The values of band gap and volume per atom shown here for 8 crystals of space group P6_3/m were obtained from calculations with PBEsol, run in VASP.

```
crystal	band gap (eV)	volume per atom (Å³)
ScH3O3	4.33	7.5
YH3O3	3.78	8.4
LaH3O3	3.68	9.8
Sr3GaN3	0.58	18.8
Si3As3N	0.25	20.2
InMo3Te3	0.00	24.5
Ge3As4	0.00	26.3
Ge3Sb4	0.00	32.6
```

In most pairs of crystals, the one with the larger band gap has the smaller volume per atom. The series ScH3O3 4.33 eV, YH3O3 3.78 eV, LaH3O3 3.68 eV differs in a single element, taken from successive rows of one group, and its band gap drops with every step. Among the 3 crystals that contain oxygen, the band gap averages 3.93 eV. For the remaining crystals, the average is 0.17 eV.